Values of band gap and effective hole mass for crystals that contain tin

Listed are 6 crystals that contain tin with their band gap and effective hole mass, each calculated with PBE in CP2K 2026.2. Before these calculations, the structures were relaxed with rVV10. Band gaps from PBE usually lie below the measured values.

| crystal | structure | band gap (eV) | hole mass (mₑ) |
|---|---|---|---|
| HfGe3Sn2O9 | P4mm | 1.47 | 1.7 |
| GeSnBi2Sb2S8 | R3m | 0.57 | 0.7 |
| TaSn2BiO6 | Pmm2 | 1.52 | 1.4 |
| BaSnO2 | Cmc2_1 | 1.31 | 0.6 |
| Ge4SnTe4S | R3m | 0.46 | 0.2 |
| Ge6Sn2TeSe6S | Cm | 0.74 | 0.4 |

Crystals with a larger effective hole mass tend to have a larger band gap as well. The tendency does not hold for HfGe3Sn2O9 and TaSn2BiO6: the effective hole mass of HfGe3Sn2O9 is larger (1.7 mₑ against 1.4 mₑ), but its band gap, 1.47 eV, is smaller than that of TaSn2BiO6, 1.52 eV.